## Crystals that contain oxygen: computed mean nearest-neighbour distance, density and band gap

This memo covers 7 crystals that contain oxygen. For each one the table gives mean nearest-neighbour distance, density and band gap, as calculated with PBEsol in Quantum ESPRESSO.

\begin{tabular}{lrrrr}
\hline
crystal & structure & mean nearest-neighbour distance (Å) & density (g/cm³) & band gap (eV) \\
\hline
BNO2 & Pmm2 & 1.4324 & 2.560 & 0.32 \\
HfSnO4 & I4\_1/amd & 1.9680 & 7.734 & 2.49 \\
Ba3TaNbO8 & R3m & 2.0278 & 6.065 & 4.52 \\
Ag2W3O9 & P-3m1 & 2.0414 & 8.736 & 0.00 \\
ZrSnPb2O6 & R3m & 2.1160 & 8.462 & 2.96 \\
BaSrRuO4 & I4mm & 2.1528 & 6.565 & 0.00 \\
Bi2O3 & Fdd2 & 2.2168 & 9.459 & 1.47 \\
\hline
\end{tabular}

There is no obvious pattern connecting band gap with mean nearest-neighbour distance in the table. Expect the PBEsol band gaps to sit somewhat below measured values, as they usually do.